The data set covers 7 crystals that contain nitrogen. Their effective electron mass and band gap are computed values, from r2SCAN+rVV10 calculations run in the unnamed code. Structures were taken as relaxed with PBE prior to the calculations reported here. The mean atomic mass is not a calculated result. It follows directly from the chemical formula.

| crystal | mean atomic mass (u) | electron mass (mₑ) | band gap (eV) |
|---|---|---|---|
| GeSn2N4 (R3m) | 52.30 | 0.10 | 0.384 |
| Al2Ga3In3N8 (Cm) | 44.98 | 0.14 | 1.079 |
| AlGa3In3BN8 (Cm) | 43.97 | 0.14 | 0.944 |
| Ga3In3B2N8 (Cm) | 42.96 | 0.15 | 0.431 |
| SiGeSnN4 (Cm) | 39.35 | 0.19 | 1.519 |
| Sc2AlGaInN5 (Cm) | 37.15 | 0.57 | 2.161 |
| ZrTiN2O (Cc) | 36.62 | 1.34 | 1.961 |

There is a broad tendency for a higher mean atomic mass to go with a smaller effective electron mass. At 1.34 mₑ, the effective electron mass of ZrTiN2O is the largest in the table, whereas that of GeSn2N4, at 0.10 mₑ, is the smallest. Although their mean atomic mass is almost identical, 37.15 u for Sc2AlGaInN5 and 36.62 u for ZrTiN2O, the two differ markedly in effective electron mass: 0.57 mₑ against 1.34 mₑ.